## A table of density of states near the Fermi level, maximum atomic spin moment and Fermi velocity for crystals of the CsCl type

We calculated the density of states near the Fermi level, maximum atomic spin moment and Fermi velocity of 10 crystals of the CsCl type with PBEsol, using FLEUR, and collected the results in the table. The structures used here come from an earlier relaxation with LDA, a different method.

| crystal | DOS within 0.2 eV of the Fermi level (states/eV per atom) | max. spin moment of an atom (μB) | mean Fermi velocity (×10⁵ m/s) |
|---|---|---|---|
| ErCd | 8.294 | 2.39 | 0.490 |
| TmZn | 3.757 | 1.31 | 0.843 |
| TmCd | 4.133 | 1.29 | 0.894 |
| FeNi | 1.539 | 2.64 | 2.617 |
| FePd | 1.424 | 2.97 | 2.852 |
| MnFe | 1.073 | 1.60 | 3.189 |
| FePt | 1.362 | 2.90 | 3.243 |
| GdSc | 1.394 | 7.04 | 3.297 |
| GdZn | 0.884 | 7.17 | 3.601 |
| FeCo | 0.768 | 2.67 | 3.690 |

The largest maximum atomic spin moment in the table belongs to GdZn (7.17 μB), the smallest to TmCd (1.29 μB). As a rule, the larger the maximum atomic spin moment, the higher the Fermi velocity, though not without exceptions. TmCd and ErCd break the rule: ErCd has a larger maximum atomic spin moment (2.39 μB against 1.29 μB) and still a lower Fermi velocity (0.490 ×10⁵ m/s against 0.894 ×10⁵ m/s). Not every group series is steady: FeNi 2.64 μB, FePd 2.97 μB, FePt 2.90 μB. Here the maximum atomic spin moment neither rises nor falls all the way.